Results for films that contain antimony: minimum direct gap, surface energy and electron affinity

With Quantum ESPRESSO, the minimum direct gap, surface energy and electron affinity were computed at the PBE level for 9 films that contain antimony, which are collected in the following table.

| crystal | crystal structure | film | minimum direct gap (eV) | surface energy (J/m²) | electron affinity (eV) |
|---|---|---|---|---|---|
| GaIn2SbP2(11-20) | P3m1 | 6.4 Å | 0.550 | 0.41 | 4.476 |
| Ga4InSb5(11-20) | R3m | 6.7 Å | 0.568 | 0.42 | 4.409 |
| Al3GaSb2P2(11-20) | R3m | 10.4 Å | 1.022 | 0.49 | 4.327 |
| In2SbAs(11-20) | P3m1 | 6.8 Å | 1.046 | 0.34 | 4.199 |
| Al5SbAs3P(010) | Imm2 | 8.2 Å | 1.163 | 0.67 | 4.216 |
| BiSb3Te4Se2(010) | Cm | 4.2 Å | 1.493 | 0.15 | 3.573 |
| Al3GaSb3As(11-20) | R3m | 4.3 Å | 1.519 | 0.42 | 3.674 |
| Al2In3SbAs4(11-20) | R3m | 4.3 Å | 1.666 | 0.36 | 3.659 |
| Li2TaSbO6(11-20) | R-3 | 10.4 Å | 2.300 | 1.21 | 4.803 |

Among the listed crystals, the surface energy of Li2TaSbO6(11-20) is highest and that of BiSb3Te4Se2(010) is lowest, with 1.21 J/m² and 0.15 J/m² respectively. The surface energy and the electron affinity largely increase together: the larger the electron affinity, the higher the surface energy in most cases. Against this tendency, the surface energy of GaIn2SbP2(11-20) (0.41 J/m²) is lower than that of Al5SbAs3P(010) (0.67 J/m²), even though the electron affinity of GaIn2SbP2(11-20) (4.476 eV) is larger than that of Al5SbAs3P(010) (4.216 eV).